Computed maximum atomic spin moment and maximum gap near the Fermi level for phosphorus-doped crystals that contain oxygen

For 6 phosphorus-doped crystals that contain oxygen, the maximum atomic spin moment and maximum gap near the Fermi level were calculated with r2SCAN, using VASP, and are collected in the table. The geometries used here were obtained from an earlier relaxation with PBE.

\begin{tabular}{lrrrr}
\hline
crystal & crystal structure & defect & max. spin moment of an atom (μB) & max. gap near the Fermi level (eV) \\
\hline
Li8S3O & Pm-3m & P-doped, cell of 48 atoms & 0.30 & 2.800 \\
ZrTiPb2O6 & Pmm2 & P-doped, cell of 30 atoms & 0.31 & 1.074 \\
Sr3Ti2SnO9 & P4/mmm & P-doped, cell of 30 atoms & 0.33 & 1.509 \\
Ba2ZrHfO6 & P4/mmm & P-doped, cell of 30 atoms & 0.34 & 1.712 \\
TeO2 & P4\_32\_12 & P-doped, cell of 24 atoms & 0.34 & 1.025 \\
TaNbO5 & P2/m & P-doped, cell of 28 atoms & 0.37 & 0.716 \\
\hline
\end{tabular}

The largest maximum gap near the Fermi level in the table is found for P-doped Li8S3O (2.800 eV), the smallest for P-doped TaNbO5 (0.716 eV). In general, the maximum gap near the Fermi level is smaller where the maximum atomic spin moment is larger. An exception is seen for P-doped Ba2ZrHfO6 and P-doped ZrTiPb2O6: P-doped Ba2ZrHfO6 has the larger maximum atomic spin moment of the two (0.34 μB against 0.31 μB), yet its maximum gap near the Fermi level is larger (1.712 eV against 1.074 eV).